### Crystals of space group Fm-3m compared by density and volume per atom

Calculations with PBE, run in VASP 6.6.1, supplied the density and volume per atom of the 11 crystals of space group Fm-3m collected in the table below.

<table>
<tr><th>crystal</th><th>density (g/cm³)</th><th>volume per atom (Å³)</th></tr>
<tr><td>HfO7</td><td>7.0</td><td>8.6</td></tr>
<tr><td>Sm3Ta</td><td>9.5</td><td>27.8</td></tr>
<tr><td>Ti7Si</td><td>4.6</td><td>16.4</td></tr>
<tr><td>BiSe3</td><td>7.9</td><td>23.3</td></tr>
<tr><td>La2RuP6</td><td>5.6</td><td>18.5</td></tr>
<tr><td>ZnSb3</td><td>7.1</td><td>25.2</td></tr>
<tr><td>SrRh3</td><td>9.1</td><td>18.0</td></tr>
<tr><td>Dy3Br</td><td>7.8</td><td>30.0</td></tr>
<tr><td>TaSi7</td><td>2.9</td><td>27.3</td></tr>
<tr><td>RbAl3</td><td>2.9</td><td>23.9</td></tr>
<tr><td>MoP3</td><td>5.8</td><td>13.6</td></tr>
</table>

Knowing the density of a crystal here says little about its volume per atom, as the two do not follow each other in any clear way. Density follows directly from two numbers: the mean atomic mass divided by the volume per atom. With the mass in u and the volume in Å³, multiplying by 1.6605 gives the result in g/cm³. A near tie in density (7.0 g/cm³ for HfO7, 7.1 g/cm³ for ZnSb3) does not carry over to the volume per atom, which is 8.6 Å³ for HfO7 and 25.2 Å³ for ZnSb3.

With PBE, volumes are usually a bit larger than in measurements, so the resulting densities are slightly low.